Calculations with PBEsol in CP2K gave the mean nearest-neighbour distance and density of states near the Fermi level listed here for 14 films with (010) faces.

```
crystal          crystal structure                     film  mean nearest-neighbour distance (Å)  DOS within 0.2 eV of the Fermi level (states/eV per atom)
SiC3N4(010)                      –  11 Å, Si at the surface                                1.459                                                       0.25
GeC3N4(010)                      –  11 Å, Ge at the surface                                1.500                                                       0.18
LaNiC2(010)                      –    9 Å, C at the surface                                1.829                                                       0.42
RuWO4(010)                    Cmmm                   10.3 Å                                1.935                                                       0.44
NiPtSi2(010)                Pmc2_1                   11.6 Å                                2.317                                                       0.49
CoAgAs4(010)                P2_1/c                   12.0 Å                                2.335                                                       0.36
Si3Ge4Sn2C(010)               Imm2                    7.9 Å                                2.344                                                       0.35
Ru2SiGe(010)                Pmn2_1                   11.7 Å                                2.452                                                       0.64
PtIrGe2(010)                Pmn2_1                   11.0 Å                                2.486                                                       0.51
PtGe2(010)                    Pnnm                   15.5 Å                                2.503                                                       0.44
TiSi(010)                        –   8 Å, Ti at the surface                                2.617                                                       0.84
TiNbSi2(010)                     –   8 Å, Nb at the surface                                2.618                                                       0.77
HfTiSi2(010)                     –   8 Å, Hf at the surface                                2.623                                                       0.66
YGe(010)                      Cmcm                   21.5 Å                                2.834                                                       0.52
```

On the whole, the density of states near the Fermi level rose with the mean nearest-neighbour distance, though not in every case. A counterexample was Si3Ge4Sn2C(010) compared with RuWO4(010). Its mean nearest-neighbour distance of 2.344 Å exceeded the 1.935 Å of RuWO4(010), but its density of states near the Fermi level of 0.35 states/eV per atom was lower than the 0.44 states/eV per atom of RuWO4(010). Of all entries, the mean nearest-neighbour distance was largest for YGe(010) (2.834 Å) and smallest for SiC3N4(010) (1.459 Å).